Using MACE 0.3.16, the mean nearest-neighbour distance and longitudinal speed of sound of the 14 crystals that contain tin collected in this table were computed with MACE-MPA-0.

| crystal | mean nearest-neighbour distance (Å) | longitudinal speed of sound (km/s) |
|---|---|---|
| SiSn3O8 (P2) | 1.913 | 7.16 |
| Ti5SnN8 (R-3m) | 1.991 | 7.97 |
| SiSn5C6 (P31m) | 2.072 | 5.94 |
| MnSnO3 (R3c) | 2.091 | 6.61 |
| Cu2HgSnSeS3 (Cm) | 2.391 | 3.80 |
| Si5Ge4Sn3 (P31m) | 2.478 | 4.98 |
| SiGe2Sn (P-4m2) | 2.488 | 4.25 |
| ZrWSn2S8 (C2/m) | 2.506 | 3.90 |
| CdSnAs2 (P-4m2) | 2.677 | 3.43 |
| WSiSn (Cmcm) | 2.687 | 5.19 |
| AuRhSn2 (P-3m1) | 2.730 | 3.63 |
| Sc2CoSn (P4/mmm) | 2.810 | 4.76 |
| AuPtSn6Bi2 (C2) | 2.859 | 2.62 |
| SnPb3Te4 (Cmmm) | 3.247 | 2.96 |

Among these crystals, SnPb3Te4 has the largest mean nearest-neighbour distance, 3.247 Å, and SiSn3O8 the smallest mean nearest-neighbour distance, 1.913 Å. Crystals with a higher longitudinal speed of sound tend to have a smaller mean nearest-neighbour distance. One deviation concerns WSiSn and Cu2HgSnSeS3, where the longitudinal speed of sound is higher for WSiSn (5.19 km/s, compared with 3.80 km/s for Cu2HgSnSeS3) but the mean nearest-neighbour distance of WSiSn (2.687 Å) is larger than that of Cu2HgSnSeS3 (2.391 Å). The tendency is also broken by Sc2CoSn and CdSnAs2, since Sc2CoSn, despite its higher longitudinal speed of sound (4.76 km/s, compared with 3.43 km/s for CdSnAs2), has a mean nearest-neighbour distance of 2.810 Å, which is larger than the 2.677 Å of CdSnAs2.

Some of these crystals exist only on paper, and calculations of this kind cannot show whether all of them can be made.